Films with (110) faces: surface energy and mean nearest-neighbour distance

This table contains 12 films with (110) faces with their surface energy and mean nearest-neighbour distance, calculated with PET-OMat-S in UPET.

| crystal | crystal structure | film | surface energy (J/m²) | mean nearest-neighbour distance (Å) |
|---|---|---|---|---|
| GaN(110) | zinc blende | 6.4 Å | 1.71 | 1.91 |
| MnNi(110) | CsCl type | 6.1 Å | 1.81 | 2.47 |
| LiAl2Ni(110) | Heusler | 4.2 Å | 1.10 | 2.49 |
| NaCr2S4(110) | P2/m | 14.9 Å | 0.36 | 2.39 |
| ZrCd2(110) | I4/mmm | 4.4 Å | 1.00 | 3.03 |
| MgTe2(110) | Pa-3 | 5.0 Å | 0.32 | 2.81 |
| In2Au(110) | antifluorite | 4.6 Å | 0.50 | 2.89 |
| TaCo2Ag(110) | Heusler | 6.4 Å | 1.90 | 2.54 |
| NiSiGe(110) | half-Heusler | 7.9 Å | 0.93 | 2.37 |
| MnNiO2(110) | P4/mmm | 4.4 Å | 0.62 | 2.12 |
| MgZnTe2(110) | I-42d | 15.5 Å | 0.27 | 2.69 |
| TaW(110) | CsCl type | 6.9 Å | 2.82 | 2.75 |

Mean nearest-neighbour distance and surface energy show no clear relation in this table. Of all entries, TaW(110) has the highest surface energy, at 2.82 J/m², and MgZnTe2(110) the lowest, at 0.27 J/m².